Here are the elastic constant C12 and lattice parameter a for 15 crystals with the Heusler structure that contain silver. All values were calculated with PET-OMAD-S, using UPET.

| crystal | C12 (GPa) | a (Å) |
|---|---|---|
| YAg2Sn | 77.71 | 6.9076 |
| YInAg2 | 74.11 | 6.8765 |
| YAlAg2 | 78.11 | 6.7379 |
| Cd2AgAu | 98.83 | 6.6216 |
| Li2AgBi | 43.49 | 6.6029 |
| AgPd2Bi | 120.06 | 6.5566 |
| TiInAg2 | 107.13 | 6.5416 |
| Mg2ZnAg | 56.56 | 6.5299 |
| ZrZnAg2 | 111.27 | 6.5009 |
| MgAg2Au | 106.05 | 6.4793 |
| MgAlAg2 | 79.66 | 6.4344 |
| MgZnAg2 | 81.58 | 6.3754 |
| LiTiAg2 | 78.12 | 6.3251 |
| LiAg2Ge | 73.49 | 6.2945 |
| Li2AgGe | 50.35 | 6.1394 |

In this table, the elastic constant C12 and the lattice parameter a are not related in any clear way. Of all the crystals here, AgPd2Bi has the highest elastic constant C12 (120.06 GPa), while Li2AgBi has the lowest (43.49 GPa). The 4 crystals that contain lithium have a mean elastic constant C12 of 61.36 GPa, the others one of 90.10 GPa.